We calculate formation energy, density and band gap for 18 crystals that contain sulfur with PBEsol, using VASP, and list them below. As a rule, PBEsol gives band gaps that are smaller than measured ones.

```
crystal      structure  formation energy (eV/atom)  density (g/cm³)  band gap (eV)
BaS           P6_3/mmc                     -2.0201              3.7          2.399
Li4Sn2SO5           Cm                     -1.6509              3.9          2.020
VSO             Pmn2_1                     -1.5432              4.2          0.000
Zr3TiS8           Pmm2                     -1.4035              3.5          0.792
Sc2AlInS6           R3                     -1.3470              3.5          1.321
MgAlGa3CdS8        R3m                     -0.8202              3.8          1.454
Al4SeS3             Pm                     -0.7514              2.5          1.661
Cd2SeS              Cc                     -0.5839              5.3          0.749
Pb2SeS           Fd-3m                     -0.5435              8.1          0.166
Pb5Se3S2          C2/m                     -0.5408              8.1          0.178
CaW2PbS6        P4/mmm                     -0.5136              6.5          0.000
In4Cu4SeS7        Imm2                     -0.4945              5.0          0.000
MnCuS2            R-3m                     -0.4133              4.8          0.000
BePb3SeS3          R3m                     -0.3920              6.1          0.414
Cd3Hg3Se2S4         Cm                     -0.3823              6.5          0.000
CdHgSeS            R3m                     -0.3701              6.6          0.000
Zn4Hg4Te5S3       P3m1                     -0.2782              6.7          0.000
NiAsS             Immm                     -0.1213              5.5          0.000
```

Sorting by band gap roughly reverses the order by formation energy: the larger the band gap, the lower the formation energy, on the whole. Exceptions exist, among them BePb3SeS3 and VSO. The band gap of BePb3SeS3 is larger (0.414 eV versus 0.000 eV), while its formation energy is higher (-0.3920 eV/atom versus -1.5432 eV/atom).

Crystals that contain mercury (3 in the table) average -0.3435 eV/atom in formation energy, against -0.8759 eV/atom for the others. Of all entries, NiAsS has the highest formation energy, -0.1213 eV/atom, and BaS the lowest, -2.0201 eV/atom.